## Table of effective hole mass, density and mean nearest-neighbour distance for a set of crystals that contain gallium

We ran r2SCAN calculations in VASP for 12 crystals that contain gallium. The table gives the resulting effective hole mass, density and mean nearest-neighbour distance for each of them.

\begin{tabular}{lrrrr}
\hline
crystal & structure & hole mass (mₑ) & density (g/cm³) & mean nearest-neighbour distance (Å) \\
\hline
AlGa2In3Sb6 & P1 & 0.1 & 5.4 & 2.70 \\
Al2GaInSb4 & P1 & 0.1 & 4.9 & 2.68 \\
Al3Ga2Sb4P & R3m & 0.1 & 4.5 & 2.57 \\
Ga2In2SbAsP2 & Pm & 0.1 & 5.1 & 2.46 \\
AlGa2As3 & P6\_3mc & 0.2 & 4.7 & 2.45 \\
Ga2In2AsP3 & Amm2 & 0.2 & 4.7 & 2.44 \\
Ga6In2SbAsP6 & P1 & 0.2 & 4.7 & 2.40 \\
AlGaAsP & Cm & 0.3 & 3.9 & 2.39 \\
AlGa3P4 & Pmm2 & 0.3 & 3.7 & 2.36 \\
Y3Sc2GaN6 & Cm & 0.4 & 5.5 & 2.23 \\
Al2GaN3 & I4/mmm & 0.7 & 5.3 & 2.02 \\
Sc3Al3GaB5N12 & P31m & 1.0 & 3.7 & 1.70 \\
\hline
\end{tabular}

The effective hole mass and the mean nearest-neighbour distance pull in opposite directions. A larger effective hole mass usually means a smaller mean nearest-neighbour distance. The mean nearest-neighbour distance spans from 1.70 Å for Sc3Al3GaB5N12 up to 2.70 Å for AlGa2In3Sb6.